Calculated work function and density of states near the Fermi level for films that contain zirconium

The numbers below are calculated, not measured: work function and density of states near the Fermi level for 8 films that contain zirconium, obtained with LDA in VASP. The crystal structures were relaxed beforehand with PBE, not with the method used for these values.

```
crystal         crystal structure                    film  work function (eV)  DOS within 0.2 eV of the Fermi level (states/eV per atom)
ZrHfH4(010)                  C2/m                   3.5 Å               3.192                                                        0.5
Zr3Si2(100)                P4/mbm                  10.7 Å               3.785                                                        1.0
Zr2Ni(101)                 I4/mcm                  10.2 Å               3.791                                                        1.2
Zr2NbN3(10-10)                  –  8 Å, Nb at the surface               3.817                                                        0.4
Zr2Ag(001)                 I4/mmm                  18.2 Å               4.002                                                        1.1
Zr2TaN3(10-10)                  –  8 Å, Ta at the surface               4.059                                                        0.4
Zr3Al(111)             Cu3Au type                   7.6 Å               4.248                                                        1.8
ZrTiC2(110)                P4/mmm                   6.8 Å               4.339                                                        0.3
```

In this set, ZrTiC2(110) has the largest work function, 4.339 eV, and ZrHfH4(010) the smallest, 3.192 eV. In this table I can't see any clear relation between density of states near the Fermi level and work function.